We calculate the mean nearest-neighbour distance and minimum direct gap of 9 films that contain germanium with r2SCAN, using VASP, and collect the values in the table below.

```
crystal,crystal structure,film,mean nearest-neighbour distance (Å),minimum direct gap (eV)
SiGeO4(110),C222_1,14.9 Å,1.638,4.969
Ge2N2O(110),Cmc2_1,4.9 Å,1.755,2.602
Mg2Ge3O8(100),C2/m,4.9 Å,1.877,3.864
MgGeO2(001),Pnma,5.0 Å,1.877,3.853
TiGeO4(010),Cmmm,9.6 Å,1.881,1.167
GeSnN2(010),Ima2,11.5 Å,1.921,1.272
Mg2Ge(111),antifluorite,7.4 Å,2.714,1.220
GeSnTe2(010),Cm,6.4 Å,2.750,0.948
Ge2BiSbTe5(010),Cm,6.1 Å,2.771,1.049
```

The minimum direct gap ranges from 0.948 eV for GeSnTe2(010) to 4.969 eV for SiGeO4(110). In most cases, a crystal with a larger mean nearest-neighbour distance has a smaller minimum direct gap. The tendency does not hold for Mg2Ge3O8(100) and Ge2N2O(110). With 1.877 Å against 1.755 Å, Mg2Ge3O8(100) has the larger mean nearest-neighbour distance, yet its minimum direct gap is larger: 3.864 eV against 2.602 eV. Although MgGeO2(001) and TiGeO4(010) share almost the same mean nearest-neighbour distance (1.877 Å and 1.881 Å), their minimum direct gap is clearly different, 3.853 eV and 1.167 eV. Splitting the table, we find a mean minimum direct gap of 3.291 eV for the 5 crystals that contain oxygen and of 1.122 eV for the rest.